**Results for crystals of four elements: shear modulus, mean nearest-neighbour distance and elastic constant C44**

We calculated the shear modulus, mean nearest-neighbour distance and elastic constant C44 of 6 crystals of four elements with PBEsol, running VASP 6.6.1, and the values are set out in the table below.

```
crystal             shear modulus (GPa)  mean nearest-neighbour distance (Å)  C44 (GPa)
Ta2NbVC2 (P3m1)                  122.37                               2.1314         94
Cs2CdPbH6 (Fm-3m)                 20.80                               2.2877         23
Ca6SiSnO2 (P4/mmm)                51.22                               2.5529         53
Cd5Te2SeS2 (R3m)                  14.74                               2.6235         12
Rb2NaRhF6 (Fm-3m)                 24.90                               2.2116         20
Zn2Cd2TeSe3 (P3m1)                18.98                               2.5303         16
```

As a tendency, the shear modulus decreased across the table as the mean nearest-neighbour distance increased. An exception was found in Ca6SiSnO2 and Cs2CdPbH6. Although the mean nearest-neighbour distance was larger for Ca6SiSnO2 (2.5529 Å) than for Cs2CdPbH6 (2.2877 Å), the shear modulus of Ca6SiSnO2 was higher: 51.22 GPa against 20.80 GPa. The mean nearest-neighbour distance ranged from 2.1314 Å for Ta2NbVC2 to 2.6235 Å for Cd5Te2SeS2.